### Calculated effective electron mass and band gap for crystals of four elements

For 20 crystals of four elements, I calculated the effective electron mass and band gap with r2SCAN in VASP 6.6.1, and the results are in the table below. For the geometries, I used structures relaxed with PBEsol. The average atomic mass column needs no calculation beyond the formula itself.

\begin{tabular}{lrrr}
\hline
crystal & mean atomic mass (u) & electron mass (mₑ) & band gap (eV) \\
\hline
BaTiAl2O6 (I-42m) & 33.52 & 1.53 & 1.7 \\
MgZnSn2O6 (R3) & 42.31 & 0.27 & 2.6 \\
Al2Ga5BiO12 (R3) & 40.18 & 0.48 & 2.7 \\
PdPtSe2S2 (P-1) & 87.26 & 0.61 & 0.6 \\
ZrZnAl2N4 (Pm) & 33.32 & 0.36 & 2.9 \\
LaAl2BiO6 (R3) & 49.78 & 0.37 & 3.7 \\
NaLiAl2O4 (C2/m) & 18.49 & 0.45 & 6.6 \\
Ba2TaBiO6 (R-3) & 76.06 & 0.49 & 2.9 \\
ZrSi4GeN8 (Pm) & 27.73 & 0.83 & 3.0 \\
Li3Al2GaO6 (C2/m) & 20.04 & 0.53 & 6.0 \\
GaCu2BTe4 (I-4) & 89.75 & 0.38 & 1.0 \\
Zr2HfSiO8 (R-3m) & 43.08 & 1.37 & 2.8 \\
Ba2ZnMoO6 (Fm-3m) & 53.20 & 1.51 & 2.5 \\
CaPbSb4O12 (P-31m) & 51.46 & 0.41 & 2.8 \\
Cs2TiAg2S4 (P4\_2/mcm) & 73.07 & 0.83 & 1.7 \\
Mg3AlInO6 (R3m) & 28.25 & 0.44 & 2.1 \\
Sr2TiPbO6 (I4/m) & 52.63 & 0.39 & 2.2 \\
HfSi2GeO8 (P-1) & 36.27 & 0.50 & 3.5 \\
Ba2SrSeO6 (R-3) & 53.72 & 0.54 & 3.3 \\
Mg3Al2Si3N8 (Pm) & 20.20 & 0.38 & 3.2 \\
\hline
\end{tabular}

No clear link shows up between the effective electron mass and the band gap in this set. On average, the effective electron mass is 1.02 mₑ for the 4 crystals that contain barium and 0.54 mₑ for the others.